For 9 films with (0001) faces that contain gold, density of states near the Fermi level and mean nearest-neighbour distance were computed at the PBE level with VASP, as listed below.

```
crystal	crystal structure	film	DOS within 0.2 eV of the Fermi level (states/eV per atom)	mean nearest-neighbour distance (Å)
In3Ag3Au2(0001)	–	10 Å, In at the surface	0.31	2.926
Au(0001)	hcp	21.9 Å	0.32	2.922
Ag2Au(0001)	CdI2 type	21.7 Å	0.30	2.919
Mg7In2Au3(0001)	–	13 Å, In at the surface	0.52	2.798
Mg7Au3Hg2(0001)	–	13 Å, Hg at the surface	0.43	2.776
Mg3Au(0001)	–	13 Å, Mg at the surface	0.34	2.770
AuPtRh(0001)	–	14 Å, Au at the surface	1.59	2.746
Mg7Ag2Au3(0001)	–	13 Å, Ag at the surface	0.41	2.705
Cu5Au2(0001)	–	15 Å, Au at the surface	0.30	2.564
```

Sorting by density of states near the Fermi level gives no recognizable pattern in mean nearest-neighbour distance. Of all entries, In3Ag3Au2(0001) reaches the largest mean nearest-neighbour distance (2.926 Å), while Cu5Au2(0001) has the smallest (2.564 Å).